Formation energy and volume per atom of crystals of space group I-4m2

For 17 crystals of space group I-4m2, the formation energy and volume per atom given here were computed with MACE-MPA-0+D3(BJ), using MACE.

| crystal | formation energy (eV/atom) | volume per atom (Å³) |
|---|---|---|
| ZrSiO4 | −3.012 | 11.623 |
| RbScH4 | −0.261 | 15.669 |
| AlGa4N5 | −0.809 | 11.209 |
| CdHg4Te5 | −0.147 | 35.324 |
| Hf2SiPbO8 | −2.757 | 12.404 |
| Zr2SiPbO8 | −2.661 | 12.742 |
| RbGaH4 | −0.265 | 16.580 |
| ZrHf5Si2O16 | −3.550 | 10.501 |
| BaSrCu4O4 | −1.437 | 15.455 |
| Y5Sc3In4N12 | −1.218 | 13.143 |
| ScNbSi2O8 | −3.048 | 10.657 |
| RbInH4 | −0.102 | 18.145 |
| Al3AsP2 | −0.532 | 20.933 |
| RbAlH4 | −0.246 | 16.119 |
| AlGa4P5 | −0.446 | 20.221 |
| AlIn2N3 | −0.488 | 13.648 |
| ZnHg4Te5 | −0.145 | 33.911 |

The formation energy ranges from −3.550 eV/atom for ZrHf5Si2O16 to −0.102 eV/atom for RbInH4. Sorting the table by volume per atom shows the formation energy changing in the same direction in most cases, if not in all. Compare Al3AsP2 with RbScH4. The former has the larger volume per atom, 20.933 Å³ against 15.669 Å³, but its formation energy is lower, −0.532 eV/atom against −0.261 eV/atom. For RbAlH4 −0.246 eV/atom, RbGaH4 −0.265 eV/atom, RbInH4 −0.102 eV/atom, the formation energy does not move the same way at every step as the changing element descends its group. Separating out the 5 crystals that contain silicon gives a mean formation energy of −3.006 eV/atom for that group and −0.508 eV/atom for the remainder.